Calculations with HSE06@PBE in GPAW gave the electron affinity and band gap of 10 films that contain oxygen, which are collected in the table. Structural relaxation had been carried out earlier with PBE, not with the method of these calculations.

```
crystal           crystal structure                   film  electron affinity (eV)  band gap (eV)
RbClO3(11-20)                   R3m                  6.1 Å                     0.9           6.72
LiNbO3(10-11)                     –  9 Å, O at the surface                     3.0           5.53
CsLiTeO4(100)                   I-4                  6.0 Å                     2.7           4.92
Li2O(111)              antifluorite                 13.4 Å                     0.9           4.32
Li2NbSbO6(11-20)                R-3                 10.4 Å                     4.5           3.93
GeO2(001)                      Pa-3                  9.5 Å                     5.2           3.64
ZrO2(010)                    P2_1/c                 13.1 Å                     1.3           3.50
ZnSnO3(001)                    C2/m                  7.7 Å                     5.9           3.10
InGaZnO4(11-20)                 R3m                  6.7 Å                     4.6           3.06
SnO2(100)                      Pbcn                  4.8 Å                     6.4           2.78
```

As a tendency, the crystals whose band gap is larger show a smaller electron affinity. Compared with Li2O(111), LiNbO3(10-11) has a larger band gap, 5.53 eV against 4.32 eV. Its electron affinity, however, is larger: 3.0 eV against 0.9 eV. Of all entries, RbClO3(11-20) has the largest band gap (6.72 eV) and SnO2(100) the smallest (2.78 eV).